Exercise: distance to the site's neighbours and change in volume per atom for point defects in crystals that contain arsenic

This exercise uses 15 point defects in crystals that contain arsenic. Their distance to the site's neighbours and change in volume per atom come from calculations with GFN1-xTB in tblite.

```
crystal      crystal structure                                                               defect  mean distance to neighbours (Å)  change in volume (%)
Al3Ga3As4P2                 Cm                                                             11.1% Hg                           2.6729                   1.5
Al2Ga5As6P                 R3m                                           Sb-doped, cell of 42 atoms                           2.6421                   1.2
Al2In5AsP6                Imm2                                           Zn-doped, cell of 28 atoms                           2.5755                   1.2
In4AsP3                    R3m                                           Sb-doped, cell of 32 atoms                           2.7734                   1.1
In5As4P                    R3m                                           Sb-doped, cell of 30 atoms                           2.7927                   0.9
In4SbAsP2                P-42m                                           Te-doped, cell of 32 atoms                           2.8414                   0.8
Al4AsP3                    R3m                                           Sb-doped, cell of 32 atoms                           2.5725                   0.8
AlAs                    Cmc2_1  Ga-doped, −1% biaxial strain in the (10-10) plane, cell of 32 atoms                           2.4949                   0.4
Ga2InAs2P                 P3m1                                                              5.56% S                           2.5596                   0.4
Al5Ga2As7                   C2                                           Si-doped, cell of 28 atoms                           2.3594                   0.2
Ga6SbAs5                  P3m1                                           In-doped, cell of 36 atoms                           2.6750                   0.0
InAs               zinc blende                                                              3.7% Si                           2.3244                  -0.8
AlGaAsP                   Fmm2                                                             12.5% Ni                           2.3203                  -1.3
In5As2P3                  Imm2                                                               20% Zn                           2.5290                  -1.9
In2AsP                    P3m1                                                               25% Ge                           2.4698                  -4.9
```

The change in volume per atom ranges from -4.9 % for In2AsP with 25% Ge to 1.5 % for Al3Ga3As4P2 with 11.1% Hg. Crystals with a larger distance to the site's neighbours mostly have a larger change in volume per atom as well. The trend has exceptions. One is Te-doped In4SbAsP2. Its distance to the site's neighbours is 2.8414 Å, above the 2.6729 Å of Al3Ga3As4P2 with 11.1% Hg. But its change in volume per atom, 0.8 %, is smaller than the 1.5 % of Al3Ga3As4P2 with 11.1% Hg. In-doped Ga6SbAs5 and Sb-doped Al4AsP3 give a second exception. In-doped Ga6SbAs5 has the larger distance to the site's neighbours, 2.6750 Å against 2.5725 Å. Yet its change in volume per atom is smaller, at 0.0 % against 0.8 % for Sb-doped Al4AsP3.